Computed elastic constant C12, c-axis thermal expansion coefficient at 300 K and elastic constant C13 for crystals that contain cobalt

For 9 crystals that contain cobalt, the table reports the elastic constant C12, c-axis thermal expansion coefficient at 300 K and elastic constant C13 as calculated with PET-OMAD-S in UPET 0.3.1.

| crystal | structure | C12 (GPa) | c-axis thermal expansion coefficient at 300 K (×10⁻⁶/K) | C13 (GPa) |
|---|---|---|---|---|
| LiCoO2 | R-3m | 105.50 | 18.9 | 59.88 |
| CoPdO2 | R-3m | 131.30 | 4.4 | 146.87 |
| CoBi | NiAs type | 86.88 | 0.5 | 84.12 |
| Co3NiSi4 | R3 | 145.51 | 9.3 | 146.34 |
| CoAgO2 | P6_3/mmc | 105.85 | 3.6 | 99.76 |
| CoRuSi2 | P4/mmm | 194.84 | 8.6 | 156.28 |
| Co3IrSi4 | R3 | 165.96 | 8.4 | 163.39 |
| CoPtO2 | R-3m | 151.73 | 4.5 | 174.34 |
| CoSb | NiAs type | 107.31 | 15.5 | 92.10 |

The c-axis thermal expansion coefficient at 300 K ranges from 0.5 ×10⁻⁶/K for CoBi to 18.9 ×10⁻⁶/K for LiCoO2. The elastic constant C12 and the c-axis thermal expansion coefficient at 300 K show no clear relation in this table.